Calculated density of states near the Fermi level and work function of 11 films with (100) faces (LDA, GPAW). All calculations used structures relaxed earlier with r2SCAN.

| crystal | crystal structure | film | DOS within 0.2 eV of the Fermi level (states/eV per atom) | work function (eV) |
|---|---|---|---|---|
| TiAu4(100) | I4/m | 6.5 Å | 0.746 | 5.4 |
| CoP(100) | Pnma | 10.0 Å | 0.564 | 5.3 |
| TiNbO4(100) | Cmmm | 13.2 Å | 0.473 | 5.3 |
| RuB2(100) | Pmmn | 7.1 Å | 0.316 | 5.2 |
| TlAuSe2(100) | I-4m2 | 5.5 Å | 0.735 | 5.1 |
| PtGe(100) | Pnma | 11.5 Å | 0.346 | 5.1 |
| Ag5Au4(100) | I4/mmm | 8.6 Å | 0.301 | 4.8 |
| Hf2TaSi2(100) | P4/mbm | 16.9 Å | 0.653 | 4.2 |
| NaZnSb(100) | P4/nmm | 11.0 Å | 0.086 | 3.8 |
| Sc5GeTe4(100) | I4/m | 4.6 Å | 0.892 | 3.8 |
| HfSi(100) | Pnma | 13.6 Å | 0.508 | 3.1 |

Across the table, work function and density of states near the Fermi level vary without a clear relation. The work function is largest for TiAu4(100) (5.4 eV) and smallest for HfSi(100) (3.1 eV).